Density and Young's modulus for a set of crystals that contain magnesium

For 11 crystals that contain magnesium, the table gives density and Young's modulus. The values come from SevenNet-0 calculations that I run in SevenNet. Unlike the other columns, the mean atomic mass follows directly from the formula.

\begin{tabular}{lrrr}
\hline
crystal & density (g/cm³) & Young's modulus (GPa) & mean atomic mass (u) \\
\hline
MgZnCd2O4 (P-4m2) & 5.395 & 79 & 47 \\
Mg3CdO4 (P2/m) & 4.809 & 177 & 31 \\
Mg2Cd3SeS4 (R3m) & 3.829 & 37 & 59 \\
MgTiO3 (C2/m) & 3.343 & 129 & 24 \\
MgZnGaAgS4 (I-4) & 3.749 & 55 & 49 \\
MgPdO2 (Pmna) & 5.391 & 82 & 41 \\
Mg2HgTe2Se (P3m1) & 4.932 & 32 & 97 \\
Mg3ZnO4 (Pm-3m) & 4.290 & 207 & 25 \\
MgAg2SiTe4 (Aem2) & 4.999 & 22 & 97 \\
Mg3CdTe2S2 (Cmm2) & 3.638 & 37 & 63 \\
MgCuO2 (Pm) & 3.956 & 44 & 30 \\
\hline
\end{tabular}

Of all the crystals here, Mg3ZnO4 comes out with the highest Young's modulus (207 GPa), while MgAg2SiTe4 has the lowest (22 GPa). Crystals with a higher mean atomic mass mostly have a lower Young's modulus, though not without exception. Compare MgZnCd2O4 with MgCuO2. The mean atomic mass is 47 u for MgZnCd2O4 and 30 u for MgCuO2. The Young's modulus is 79 GPa and 44 GPa. So MgZnCd2O4 has the higher mean atomic mass and yet the higher Young's modulus.